A worked example: effective electron mass, volume per atom, effective hole mass and formation energy in crystals of space group P4/mmm

Here we look at 8 crystals of space group P4/mmm. For each one, the effective electron mass, volume per atom, effective hole mass and formation energy were computed with PBEsol, using Quantum ESPRESSO, and the results are collected in the table.

```
crystal      electron mass (mₑ)  volume per atom (Å³)  hole mass (mₑ)  formation energy (eV/atom)
SrHfAl2O6                  0.55                  9.95           0.841                     -3.0356
BaZrAl2O6                  0.58                 10.45           1.947                     -2.9749
YAlN2                      0.10                 11.94           0.222                     -1.1675
InHF2                      0.27                 16.35           0.586                     -1.5722
SrLi4Se2Cl2                0.73                 23.33           1.050                     -1.5405
SrCa2AsBr3                 0.38                 30.50           0.305                     -1.8989
K2IBr                      0.35                 38.89           1.025                     -1.7335
CsRbPb2Br6                 0.19                 40.28           0.135                     -1.3823
```

Start by finding the ends of the range. SrLi4Se2Cl2 has the largest effective electron mass in the table, 0.73 mₑ, and YAlN2 has the smallest effective electron mass, 0.10 mₑ. In this table, effective electron mass and effective hole mass tend to move in the same direction, with a larger effective electron mass in most cases pairing with a larger effective hole mass. Not every pair follows this rule. SrHfAl2O6 has a larger effective electron mass than K2IBr (0.55 mₑ against 0.35 mₑ), yet its effective hole mass is smaller: 0.841 mₑ against 1.025 mₑ. A mean effective electron mass of 0.55 mₑ for the 3 crystals that contain strontium stands against 0.30 mₑ for all the others.